Computed minimum optical phonon frequency and maximum zone-centre phonon frequency without LO shift for crystals of space group P-3m1

This memo covers 15 crystals of space group P-3m1. Their minimum optical phonon frequency and maximum zone-centre phonon frequency without LO shift come from r2SCAN calculations run in the unnamed code and are given in the table that follows.

```
crystal     min. optical phonon at Γ (cm⁻¹)  max. phonon at Γ, no LO shift (cm⁻¹)
NbAlN2                                  216                                718.86
Sc2AlN3                                 187                                719.53
TiAl2Ru3                                181                                348.52
SrAl2Ga2                                 98                                253.24
Ba3Nb2ZnO9                               96                                785.01
Sr2MgS3                                  91                                316.23
Ga3Cu2                                   86                                232.20
LaYO3                                    71                                550.99
TaMo2C2N                                 70                                680.79
MgHfIn2O6                                66                                686.71
MgPb2S3                                  46                                285.25
AgSn3                                   −31                                113.35
Ba3ZrPb2O9                              −32                                748.96
BaSr2Ti3O9                             −139                                800.91
Li2ScAlO4                              −191                                954.43
```

The maximum zone-centre phonon frequency without LO shift spans a range from 113.35 cm⁻¹ for AgSn3 up to 954.43 cm⁻¹ for Li2ScAlO4. The minimum optical phonon frequency and the maximum zone-centre phonon frequency without LO shift of these crystals do not follow each other in any clear way. The 6 crystals that contain oxygen have a mean maximum zone-centre phonon frequency without LO shift of 754.50 cm⁻¹. The others average 407.55 cm⁻¹.

Negative entries in the frequency table are the usual shorthand for imaginary phonon frequencies. Any structure that shows one is not stable in this form.